This brief covers 17 films with (110) faces. Their ionisation energy, band gap and electron affinity, as listed in the table, were calculated with PBE+D4 in VASP 6.6.1. The crystal structures had been relaxed beforehand with PBEsol.

| crystal | crystal structure | film | ionisation energy (eV) | band gap (eV) | electron affinity (eV) |
|---|---|---|---|---|---|
| In2SbAs(110) | – | 9 Å, Sb at the surface | 4.4 | 0.64 | 3.8 |
| AlN(110) | rock salt | 5.7 Å | 4.6 | 0.80 | 3.8 |
| Hg2TeSe(110) | Pmc2_1 | 7.7 Å | 5.0 | 0.64 | 4.4 |
| In2AsN(110) | – | 9 Å, N at the surface | 4.8 | 0.16 | 4.6 |
| RbBr(110) | CsCl type | 17.3 Å | 5.0 | 3.60 | 1.4 |
| In2PN(110) | – | 8 Å, N at the surface | 4.8 | 0.21 | 4.6 |
| In2SbP(110) | – | 8 Å, Sb at the surface | 4.2 | 0.51 | 3.7 |
| CdSe(110) | zinc blende | 12.9 Å | 5.7 | 1.20 | 4.5 |
| Rb2IBr(110) | P4/mmm | 17.7 Å | 5.7 | 4.07 | 1.6 |
| InAs(110) | – | 9 Å, As at the surface | 4.9 | 0.87 | 4.0 |
| Si2N2O(110) | Cmc2_1 | 9.4 Å | 6.7 | 3.64 | 3.0 |
| MgZnO2(110) | P4/mmm | 8.5 Å | 4.5 | 1.28 | 3.2 |
| Ga5B2N7(110) | – | 11 Å, B at the surface | 6.2 | 1.32 | 4.9 |
| RbI(110) | CsCl type | 15.4 Å | 4.9 | 3.25 | 1.7 |
| ZnSe(110) | zinc blende | 8.0 Å | 5.7 | 1.97 | 3.7 |
| CaSO4(110) | F-43m | 12.0 Å | 7.3 | 4.79 | 2.5 |
| InP(110) | – | 8 Å, P at the surface | 5.2 | 1.33 | 3.9 |

As a rule, though not without exception, the crystals with a higher ionisation energy also show a larger band gap. CdSe(110) and RbI(110) run against this tendency. The ionisation energy of CdSe(110) is higher (5.7 eV against 4.9 eV), yet its band gap is smaller (1.20 eV against 3.25 eV). In terms of band gap, CaSO4(110) (4.79 eV) and In2AsN(110) (0.16 eV) mark the two ends of the range.